### Table of gap between filled and empty levels and substitution energy for a set of selenium-doped crystals

For 6 selenium-doped crystals, the gap between filled and empty levels and substitution energy have been calculated with r2SCAN+D3(BJ), using GPAW. The results are collected in the table below.

| crystal | crystal structure | defect | gap between filled and empty levels (eV) | substitution energy (eV) |
|---|---|---|---|---|
| SbSI | Pnma | Se-doped, cell of 24 atoms | 0.2 | 1.65 |
| GeS2 | P4_2/nmc | Se-doped, cell of 24 atoms | 1.3 | 2.74 |
| WMoTeS3 | P3m1 | Se-doped, cell of 24 atoms | 0.6 | 0.52 |
| GaS | P6_3/mmc | Se-doped, cell of 32 atoms | 1.9 | 0.34 |
| WMo3S8 | Pmm2 | Se-doped, cell of 24 atoms | 1.0 | 0.48 |
| Mo2TeS3 | P3m1 | Se-doped, cell of 24 atoms | 0.4 | -0.99 |

At the upper end of the range, Se-doped GeS2 reaches a substitution energy of 2.74 eV. At the lower end stands Se-doped Mo2TeS3, with -0.99 eV. The data do not show any evident connection between the gap between filled and empty levels and the substitution energy.

The defect energies are stated for neutral defects, with atoms exchanged with the pure elements.